What follows are the calculated band gap and formation energy of 8 crystals of space group Pc. The method was LDA, and the program was Quantum ESPRESSO. The calculations did not produce the mean atomic mass. It follows from the formula of each crystal.

```
crystal    mean atomic mass (u)  band gap (eV)  formation energy (eV/atom)
Os2P2NCl                  81.98           0.23                      -0.114
ZrHfO4                    55.62           3.95                      -3.907
HfGeO4                    52.52           3.86                      -2.973
HfTiO4                    48.39           2.94                      -3.696
NaCuAgF4                  38.63           0.56                      -1.808
Zn2SiGeN4                 35.94           2.90                      -0.813
ZrTiO4                    33.85           2.98                      -3.634
Mg2SiGeN4                 25.67           3.58                      -1.204
```

Crystals with a higher formation energy tend to have a smaller band gap. HfGeO4 and HfTiO4 break the pattern. The formation energy of HfGeO4, -2.973 eV/atom, is higher than the -3.696 eV/atom of HfTiO4. Even so, its band gap is larger: 3.86 eV against 2.94 eV.